# Films that contain gallium: minimum direct gap and mean nearest-neighbour distance

The table below gives the minimum direct gap and mean nearest-neighbour distance of 11 films that contain gallium, calculated with PBEsol in VASP.

```json
[
  {"crystal": "Ga2SbP(10-10)", "crystal structure": "–", "film": "8 Å, P at the surface", "minimum direct gap (eV)": 0.69, "mean nearest-neighbour distance (Å)": 2.42},
  {"crystal": "AlGaO3(001)", "crystal structure": "C2/m", "film": "16.7 Å", "minimum direct gap (eV)": 1.92, "mean nearest-neighbour distance (Å)": 1.80},
  {"crystal": "AlGaInAs3(010)", "crystal structure": "Imm2", "film": "6.2 Å", "minimum direct gap (eV)": 0.76, "mean nearest-neighbour distance (Å)": 2.49},
  {"crystal": "GaIn2Sb3(010)", "crystal structure": "Imm2", "film": "20.3 Å", "minimum direct gap (eV)": 0.18, "mean nearest-neighbour distance (Å)": 2.71},
  {"crystal": "Ga2SbAs(10-10)", "crystal structure": "–", "film": "8 Å, As at the surface", "minimum direct gap (eV)": 0.76, "mean nearest-neighbour distance (Å)": 2.49},
  {"crystal": "Y2ScGaN4(11-20)", "crystal structure": "–", "film": "8 Å, Ga at the surface", "minimum direct gap (eV)": 1.37, "mean nearest-neighbour distance (Å)": 2.03},
  {"crystal": "Al3GaO6(0001)", "crystal structure": "–", "film": "9 Å, Ga at the surface", "minimum direct gap (eV)": 3.94, "mean nearest-neighbour distance (Å)": 1.82},
  {"crystal": "Ga4InAs2P3(11-20)", "crystal structure": "R3m", "film": "6.0 Å", "minimum direct gap (eV)": 0.56, "mean nearest-neighbour distance (Å)": 2.38},
  {"crystal": "Al3GaS6(010)", "crystal structure": "Cm", "film": "7.2 Å", "minimum direct gap (eV)": 1.50, "mean nearest-neighbour distance (Å)": 2.23},
  {"crystal": "Ga3AsN2(100)", "crystal structure": "Imm2", "film": "6.9 Å", "minimum direct gap (eV)": 1.46, "mean nearest-neighbour distance (Å)": 1.98},
  {"crystal": "GaIn4As4P(11-20)", "crystal structure": "R3m", "film": "6.3 Å", "minimum direct gap (eV)": 0.69, "mean nearest-neighbour distance (Å)": 2.54}
]
```

There is a general tendency for the mean nearest-neighbour distance to be smaller where the minimum direct gap is larger. For AlGaInAs3(010) and Ga4InAs2P3(11-20) the tendency is reversed. The minimum direct gap is 0.76 eV for AlGaInAs3(010) and 0.56 eV for Ga4InAs2P3(11-20), while the mean nearest-neighbour distance is 2.49 Å and 2.38 Å, so that the mean nearest-neighbour distance of AlGaInAs3(010) is larger despite its larger minimum direct gap. Averaged over the 4 crystals that contain aluminium, the minimum direct gap is 2.03 eV. For the remaining crystals it is 0.82 eV.